Table of Debye temperature and band gap for crystals that contain oxygen

For 12 crystals that contain oxygen I calculated the Debye temperature and band gap with PBEsol+U, running the calculations in the unnamed code. The table lists the results.

| crystal | elastic Debye temperature (K) | band gap (eV) |
|---|---|---|
| ScAuO2 (R-3m) | 322 | 1.794 |
| SrCeO3 (P3m1) | 335 | 2.313 |
| SnSiO4 (F-43m) | 349 | 2.966 |
| CuScO2 (R-3m) | 447 | 3.062 |
| BaSrHf2O6 (Cmmm) | 484 | 3.571 |
| Ba2ZrHfO6 (P4/mmm) | 505 | 3.292 |
| BaCaHf2O6 (Fm-3m) | 505 | 3.614 |
| KLaSn2O6 (P4/mmm) | 519 | 1.495 |
| BaSrHfTiO6 (Pmmm) | 544 | 2.638 |
| KLaZr2O6 (P4/mmm) | 549 | 3.018 |
| Ba2ZrTiO6 (P4/mmm) | 569 | 2.211 |
| BaCaZr2O6 (Fm-3m) | 573 | 3.229 |

I could not find a clear link between the band gap and the Debye temperature in these data. Averaged over the 4 crystals that contain zirconium, the Debye temperature is 549 K. For the rest it is 438 K.